The following values of effective hole mass, Poisson's ratio, band gap and effective electron mass for 6 crystals that contain chlorine are calculated, not measured. The calculations used rVV10 as implemented in the unnamed plane-wave code.

| crystal | structure | hole mass (mₑ) | Poisson's ratio | band gap (eV) | electron mass (mₑ) |
|---|---|---|---|---|---|
| PbHCl2 | P2_1/c | 1.2 | 0.32 | 0.6 | 0.64 |
| MgCl2 | CdI2 type | 1.1 | 0.27 | 5.1 | 0.36 |
| CdGe2Cl6 | P-3m1 | 2.3 | 0.30 | 2.5 | 0.47 |
| HgH4C3NCl2 | P-1 | 1.3 | 0.33 | 2.5 | 1.53 |
| La2SeCl2F2 | R-3m | 1.0 | 0.28 | 2.5 | 0.88 |
| Hg3BiSbS2Cl8 | Cm | 2.3 | 0.34 | 2.7 | 1.53 |

Of the crystals listed, Hg3BiSbS2Cl8 has the highest Poisson's ratio (0.34) and MgCl2 the lowest (0.27). The Poisson's ratio and the effective electron mass tend to go up and down together across the table. La2SeCl2F2 and PbHCl2 run against this trend. The effective electron mass of La2SeCl2F2 is larger (0.88 mₑ versus 0.64 mₑ), while its Poisson's ratio is lower (0.28 versus 0.32).